The table lists the maximum zone-centre phonon frequency without LO shift and Debye temperature of 7 crystals of space group Pmm2. All values were calculated with EAM in LAMMPS.

| crystal | max. phonon at Γ, no LO shift (cm⁻¹) | elastic Debye temperature (K) |
|---|---|---|
| FeCo2Pt | 303.4 | 274 |
| Fe3Co4Ni4Pt | 304.7 | 353 |
| NiPd2Pt | 229.6 | 286 |
| FeCo2Pd | 280.2 | 325 |
| NiCu2Pt | 280.4 | 304 |
| FeCo2Ni | 307.5 | 382 |
| Cu4Ag3Pt | 217.7 | 245 |

In most cases, the maximum zone-centre phonon frequency without LO shift is higher where the Debye temperature is higher. This is a tendency, not a rule. Compare FeCo2Pd and FeCo2Pt. FeCo2Pd has the higher Debye temperature, 325 K against 274 K. But its maximum zone-centre phonon frequency without LO shift is lower, 280.2 cm⁻¹ against 303.4 cm⁻¹. Of the crystals listed, 4 contain iron. On average their maximum zone-centre phonon frequency without LO shift is 298.9 cm⁻¹. The other crystals average 242.6 cm⁻¹.